**The minimum optical phonon frequency, maximum zone-centre phonon frequency without LO shift and volume per atom of crystals that contain barium**

In this section we turn to 14 crystals that contain barium, whose minimum optical phonon frequency, maximum zone-centre phonon frequency without LO shift and volume per atom were calculated with SevenNet-0 using SevenNet 0.13.0 and are set out in the table below.

| crystal | structure | min. optical phonon at Γ (cm⁻¹) | max. phonon at Γ, no LO shift (cm⁻¹) | volume per atom (Å³) |
|---|---|---|---|---|
| BaSc2HfO6 | P4/mmm | -283 | 838 | 13.15 |
| BaSrHfTiO6 | Pmmm | -273 | 758 | 13.60 |
| Ba2NiMoO6 | Fm-3m | 103 | 749 | 13.66 |
| BaSrHf2O6 | P4/mmm | 33 | 748 | 14.51 |
| Ba2TaAlO6 | Fm-3m | 126 | 739 | 13.09 |
| BaMgCdTeO6 | F-43m | -210 | 739 | 13.13 |
| Ba2LaRuO6 | R-3 | 22 | 698 | 16.14 |
| Ba2Hf2SO5 | I4/mmm | -66 | 692 | 16.44 |
| Ba2RuSnO6 | Fm-3m | 36 | 689 | 14.23 |
| BaCaSn2O6 | Amm2 | 62 | 682 | 14.09 |
| Ba3SnO4 | Amm2 | -256 | 433 | 21.10 |
| Ba2GaAuO4 | P4/mmm | -178 | 358 | 17.14 |
| BaNi2GeAs | C2/m | 34 | 247 | 20.29 |
| BaPbBr2F2 | R-3m | -97 | 210 | 29.37 |

Of the crystals listed, BaPbBr2F2 has the largest volume per atom, 29.37 Å³, and Ba2TaAlO6 the smallest, at 13.09 Å³. Comparing the maximum zone-centre phonon frequency without LO shift with the volume per atom, one finds that a higher maximum zone-centre phonon frequency without LO shift goes with a smaller volume per atom in most of the table. A departure from this tendency is seen for BaSrHfTiO6 and Ba2TaAlO6. Of the two, BaSrHfTiO6 has the higher maximum zone-centre phonon frequency without LO shift, 758 cm⁻¹ compared with 739 cm⁻¹, whereas its volume per atom, 13.60 Å³, is larger than the 13.09 Å³ of Ba2TaAlO6. As the table of phonon frequencies is read, it should be kept in mind that a negative number represents an imaginary frequency, which in turn means that the structure cannot be stable in this form.